# Crystals of space group C2/m that contain tin: bulk modulus and maximum zone-centre phonon frequency without LO shift

For 9 crystals of space group C2/m that contain tin we have calculated the bulk modulus and maximum zone-centre phonon frequency without LO shift with PBEsol, using the unnamed plane-wave code, and the results are collected in the following table.

```
crystal	bulk modulus (GPa)	max. phonon at Γ, no LO shift (cm⁻¹)
ZnSnO3	129.4	663.8
GeSn	64.2	162.6
Co2NiCuSn4	125.0	251.3
SnPb3	48.9	95.0
HgSn5Se6	57.1	139.5
Sn5PbS6	59.6	227.8
Sn5PbTe6	46.6	119.2
Lu2Sn2O7	116.6	880.9
CdSn5Se6	55.9	143.2
```

In the table, Lu2Sn2O7 has the highest maximum zone-centre phonon frequency without LO shift and SnPb3 the lowest, with values of 880.9 cm⁻¹ and 95.0 cm⁻¹ respectively. In most cases, a crystal with a higher maximum zone-centre phonon frequency without LO shift also has a higher bulk modulus, though this should be read as a tendency rather than a strict rule. Looking closely, Sn5PbS6 and GeSn do not fit the pattern. The maximum zone-centre phonon frequency without LO shift is 227.8 cm⁻¹ for Sn5PbS6 and 162.6 cm⁻¹ for GeSn, while the bulk modulus is 59.6 GPa for Sn5PbS6 and 64.2 GPa for GeSn, so the bulk modulus of Sn5PbS6 is lower.